The density and volume per atom of 10 crystals of three elements were computed at the PET-MAD-S 1.6 level with UPET 0.3.1. The table below gives the results. The mean atomic mass in the table was not a calculated result but followed from the formula.

| crystal | density (g/cm³) | volume per atom (Å³) | mean atomic mass (u) |
|---|---|---|---|
| K2TaBr6 (Fm-3m) | 4.3 | 31.74 | 82.06 |
| W2MoSe9 (P-3m1) | 5.6 | 29.26 | 97.86 |
| NaSn2As2 (C2/m) | 5.3 | 25.62 | 82.05 |
| Zr4Se5S3 (P1) | 5.2 | 22.82 | 71.33 |
| In2PN (P-4m2) | 5.7 | 20.16 | 68.66 |
| Li2AlTl (Heusler) | 5.8 | 17.68 | 61.31 |
| Nb4As3N (C2) | 7.9 | 16.05 | 76.30 |
| BaMgF4 (Cmc2_1) | 4.6 | 14.41 | 39.60 |
| Zn8SO7 (P3m1) | 5.5 | 12.60 | 41.69 |
| ZnNiCu2 (P4/mmm) | 9.1 | 11.51 | 62.79 |

The largest volume per atom in the table belonged to K2TaBr6 (31.74 Å³), the smallest to ZnNiCu2 (11.51 Å³). The volume per atom mostly rose with the mean atomic mass across the table.

Nb4As3N (mean atomic mass 76.30 u, volume per atom 16.05 Å³) and In2PN (mean atomic mass 68.66 u, volume per atom 20.16 Å³) did not fit: the crystal with the higher mean atomic mass had the smaller volume per atom. ZnNiCu2 and BaMgF4 formed a further exception. ZnNiCu2 had the higher mean atomic mass (62.79 u against 39.60 u), yet its volume per atom was smaller (11.51 Å³ against 14.41 Å³).